## Calculated substitution energy, change in volume per atom, density of states near the Fermi level and distance to the site's neighbours of lutetium-doped crystals

Below are substitution energy, change in volume per atom, density of states near the Fermi level and distance to the site's neighbours of 11 lutetium-doped crystals. All values were calculated with r2SCAN in VASP 6.6.1.

```
crystal,crystal structure,defect,substitution energy (eV),change in volume (%),DOS within 0.4 eV of the Fermi level (states/eV per atom),mean distance to neighbours (Å)
MoP,WC type,"Lu-doped, cell of 36 atoms",-0.100,1.95,0.4,2.5709
Pt,fcc,"Lu-doped, cell of 36 atoms",-4.164,1.03,1.3,2.8112
LaY3Se4,Pm-3m,"Lu-doped, cell of 32 atoms",0.445,-1.67,0.5,2.7964
SrCu4As2,R-3m,"Lu-doped, cell of 28 atoms",0.415,-3.02,0.2,3.2197
ThPt2,cubic Laves,"Lu-doped, cell of 24 atoms",-0.532,-1.02,0.6,3.2390
YC2,I4/mmm,"Lu-doped, cell of 24 atoms",0.229,-1.03,0.2,2.5951
ScIr2,cubic Laves,"Lu-doped, cell of 24 atoms",-0.185,0.56,0.7,3.1157
LaBC,I4mm,"Lu-doped, cell of 24 atoms",-0.132,-2.91,0.2,2.7619
YB6,Pm-3m,"Lu-doped, cell of 56 atoms",0.827,-0.07,0.1,3.0072
ZrAl3,Cu3Au type,"Lu-doped, cell of 32 atoms",0.232,0.69,0.4,2.9037
YB4,P4/mbm,"Lu-doped, cell of 40 atoms",0.351,-0.45,0.1,2.8069
```

Between the density of states near the Fermi level and the distance to the site's neighbours of these crystals no clear connection appears. Lu-doped ThPt2 has the largest distance to the site's neighbours in the table, 3.2390 Å, and Lu-doped MoP the smallest, 2.5709 Å. Defect energies are for neutral defects, with atoms exchanged with the pure elements.